## Minimum direct gaps of crystals of three elements

We calculated the minimum direct gaps of 14 crystals of three elements with PBEsol, running the calculations in Quantum ESPRESSO 7.5. The table gathers the results. Before these calculations, the crystal structures had been relaxed with a different method, PBE. One column needs no calculation at all: the mean atomic mass comes straight from the formula.

\begin{tabular}{lrr}
\hline
crystal & minimum direct gap (eV) & mean atomic mass (u) \\
\hline
Hf3Ge3N8 (Pm) & 1.235 & 62 \\
HfWO5 (I4mm) & 1.499 & 63 \\
MgZn5O6 (P-4m2) & 0.872 & 37 \\
CaCdF4 (R-3m) & 4.416 & 38 \\
TiWO5 (Pmn2\_1) & 1.595 & 45 \\
Cd6Te5Se (P31m) & 0.416 & 116 \\
MgZnSe2 (P3m1) & 1.435 & 62 \\
Zr3HfO8 (P1) & 3.685 & 48 \\
CaMgF4 (Cmc2\_1) & 6.587 & 23 \\
HfGeO3 (Amm2) & 2.978 & 60 \\
Mg3Cd5Te8 (Pm) & 1.024 & 103 \\
ZnPbSe2 (P3m1) & 1.277 & 108 \\
HfSi2O6 (C2) & 5.222 & 37 \\
Zn3CdSe4 (P3m1) & 0.618 & 78 \\
\hline
\end{tabular}

In this table, minimum direct gap and mean atomic mass tend to pull against each other, with a larger minimum direct gap in most cases pairing with a lower mean atomic mass. The trend breaks for HfWO5 and MgZn5O6: HfWO5 has a larger minimum direct gap (1.499 eV, against 0.872 eV for MgZn5O6), but the mean atomic mass of HfWO5 is higher, at 63 u against 37 u.